Computed formation energy and lattice parameter a for a set of crystals with the half-Heusler structure that contain germanium

The table below lists the formation energy and lattice parameter a of 9 crystals with the half-Heusler structure that contain germanium. All values were calculated with PBE in VASP.

```
crystal	formation energy (eV/atom)	a (Å)
ScHgGe	-0.11	6.5412
NiSiGe	-0.22	5.6090
HfPtGe	-0.97	6.1712
ZrPtGe	-1.01	6.2034
YPdGe	-0.77	6.4297
ScAuGe	-0.70	6.2842
TiPtGe	-0.87	5.9880
ScInGe	0.12	6.7151
ScTlGe	0.21	6.8025
```

The table suggests a connection between formation energy and lattice parameter a. Crystals with a higher formation energy usually show a larger lattice parameter a as well. The trend does not hold for NiSiGe and ZrPtGe. Although the formation energy of NiSiGe is higher (-0.22 eV/atom compared with -1.01 eV/atom), its lattice parameter a of 5.6090 Å is smaller than the 6.2034 Å of ZrPtGe. If we separate the 3 crystals that contain platinum from the rest, we find an average formation energy of -0.95 eV/atom for this group and -0.24 eV/atom for the remaining crystals. As we go down the group in the series TiPtGe -0.87 eV/atom, ZrPtGe -1.01 eV/atom, HfPtGe -0.97 eV/atom, the formation energy does not follow a steady trend. Of the crystals in the table, ScTlGe has the highest formation energy, 0.21 eV/atom, and ZrPtGe has the lowest, -1.01 eV/atom.